### Density, volume per atom and effective electron mass of crystals that contain oxygen

This table holds calculated values for 16 crystals that contain oxygen. It gives their density, volume per atom and effective electron mass. vdW-DF-cx in SIESTA was used.

| crystal | density (g/cm³) | volume per atom (Å³) | electron mass (mₑ) |
|---|---|---|---|
| LiLa4CuO8 (Cmmm) | 6.9 | 13.0 | 2.6 |
| K3NbO8 (I-42m) | 3.1 | 15.1 | 2.3 |
| GeO2 (P6_222) | 3.5 | 16.4 | 0.7 |
| YAlO3 (I4/mcm) | 5.4 | 10.1 | 0.6 |
| BaSrHfTiO6 (F-43m) | 6.9 | 13.2 | 0.6 |
| ZrGeO4 (P2_1/c) | 6.1 | 10.4 | 0.6 |
| Li5SbO5 (C2/m) | 3.5 | 10.3 | 0.5 |
| Sc2GeSnO7 (Cm) | 4.4 | 13.4 | 0.5 |
| GePbO2 (Cm) | 7.6 | 16.9 | 0.5 |
| ZnGeO2 (P4/nmm) | 5.5 | 12.9 | 0.5 |
| SrCaHf2O6 (P4/mmm) | 7.0 | 13.8 | 0.5 |
| BaSrHf2O6 (Cmmm) | 7.9 | 14.2 | 0.5 |
| ZnAl4CdO8 (F-43m) | 4.8 | 10.2 | 0.3 |
| SnO2 (I4/m) | 5.3 | 15.7 | 0.3 |
| LiBiSO (P4/nmm) | 6.6 | 16.7 | 0.3 |
| Mg2Zn3O5 (I-4m2) | 4.4 | 12.1 | 0.2 |

There is no clear link between the volume per atom and the density here. Density equals mean atomic mass over volume per atom. If the mass is in u and the volume in Å³, the ratio times 1.6605 gives g/cm³.